### Films that contain antimony: surface energy and mean nearest-neighbour distance

This table records the surface energy and mean nearest-neighbour distance obtained for 6 films that contain antimony. All values were calculated with LDA in CP2K 2026.2.

| crystal | crystal structure | film | surface energy (J/m²) | mean nearest-neighbour distance (Å) |
|---|---|---|---|---|
| In3SbAsP(100) | Imm2 | 6.5 Å | 0.6 | 2.6110 |
| NiSb2(010) | Pnnm | 9.5 Å | 1.0 | 2.4708 |
| Al5SbAs2P2(010) | Imm2 | 6.0 Å | 1.0 | 2.4042 |
| NiCuSb2(10-10) | P-3m1 | 10.5 Å | 0.9 | 2.5007 |
| Ga2SbP(11-20) | P3m1 | 8.1 Å | 0.5 | 2.3858 |
| AlSb(110) | zinc blende | 6.6 Å | 0.8 | 2.6361 |

The largest mean nearest-neighbour distance was found for AlSb(110), at 2.6361 Å. The smallest mean nearest-neighbour distance belonged to Ga2SbP(11-20), at 2.3858 Å. The surface energy showed no clear dependence on mean nearest-neighbour distance across the table.